## Density and formation energy for crystals that contain silicon

16 crystals that contain silicon are listed below with their density and formation energy. All values were calculated with AM05 in SIESTA.

| crystal | structure | density (g/cm³) | formation energy (eV/atom) |
|---|---|---|---|
| SiGe10Sn4C | Pm | 5.31 | 0.25 |
| SiGe8SnC2 | Cm | 5.23 | 0.37 |
| Ti3Ta3Si2C4 | P3m1 | 8.97 | -0.81 |
| Ti3Nb3Si2C4 | P3m1 | 5.94 | -0.81 |
| Ti3Mo3Si5 | Cm | 5.82 | -0.40 |
| MoSiC2 | P3m1 | 5.36 | 0.20 |
| TiTaSi | Pnma | 8.95 | -0.66 |
| SiGe3 | P-4m2 | 4.51 | 0.01 |
| Si14GePb | P-42m | 3.27 | 0.09 |
| Ca6SiSnO2 | Fm-3m | 3.28 | -1.63 |
| TiSi | Cmmm | 4.47 | -0.66 |
| NbMoSiC | P3m1 | 7.36 | -0.28 |
| SiCO4 | F-43m | 2.12 | -1.65 |
| W4Si5Ge3 | Cm | 10.84 | -0.29 |
| TaSiC2 | P3m1 | 7.94 | 0.02 |
| ZrHfTiMoSi8 | P2 | 6.04 | -0.65 |

For W4Si5Ge3 the density is 10.84 g/cm³, the highest density listed. For SiCO4 it is 2.12 g/cm³, the lowest density listed. No clear relation between the formation energy and the density is seen in this table. Averaged over the 3 crystals that contain tantalum, the density is 8.62 g/cm³. Averaged over the others, it is 5.35 g/cm³.